## The band gaps of crystals with the rutile structure

Below you will find 12 crystals with the rutile structure. Their band gaps were calculated with LDA, and the unnamed code was the program used. Keep in mind that the mean atomic mass needs no calculation of this kind, since the formula already fixes it.

```
crystal  band gap (eV)  mean atomic mass (u)
FeF2              0.10                 31.28
Hf2N              0.00                123.66
NiF2              0.09                 32.23
TiO2              1.86                 26.62
MgC2              2.26                 16.11
MgF2              7.09                 20.77
PbO2              0.00                 79.73
SiO2              5.81                 20.03
CrO2              0.00                 28.00
MgH2              3.45                  8.77
IrO2              0.00                 74.74
Zr2N              0.00                 65.48
```

- As a general pattern, the mean atomic mass tends to be lower where the band gap is larger. Some crystals may not follow it.
- Exceptions do occur, such as NiF2 compared with CrO2. With 0.09 eV against 0.00 eV, NiF2 has the larger band gap, but its mean atomic mass (32.23 u) is higher than that of CrO2 (28.00 u).
- A second exception appears when we compare MgF2 with MgC2. Of the two, MgF2 has the larger band gap (7.09 eV against 2.26 eV), yet its mean atomic mass is higher than that of MgC2 (20.77 u against 16.11 u).
- Of the crystals listed, 3 contain magnesium. Their mean band gap is 4.27 eV, while the others have a mean of 0.87 eV.

Remember that band gaps from LDA tend to be smaller than measured band gaps.